# Static permittivity, refractive index and density for a set of crystals of three elements

This table contains calculated values of static permittivity, refractive index and density for 6 crystals of three elements. All calculations were done in the unnamed plane-wave code using r2SCAN.

| crystal | static relative permittivity | long-wavelength refractive index | density (g/cm³) |
|---|---|---|---|
| Ba3As2O8 (R-3m) | 18.47 | 1.8 | 5.57 |
| MgZnO2 (R3m) | 7.09 | 1.9 | 4.27 |
| Zr3HfO8 (Amm2) | 63.87 | 2.2 | 7.14 |
| AlCuTe2 (I-42d) | 10.13 | 2.9 | 5.24 |
| SiSn2N4 (P2_1/m) | 11.13 | 2.3 | 5.30 |
| CuPN2 (I-42d) | 10.30 | 2.5 | 5.32 |

Zr3HfO8 has the highest density (7.14 g/cm³) and MgZnO2 the lowest (4.27 g/cm³). For most crystals in the table, a higher density corresponds to a higher static permittivity. CuPN2 has a higher density than SiSn2N4 (5.32 g/cm³ against 5.30 g/cm³), but its static permittivity is lower (10.30 against 11.13).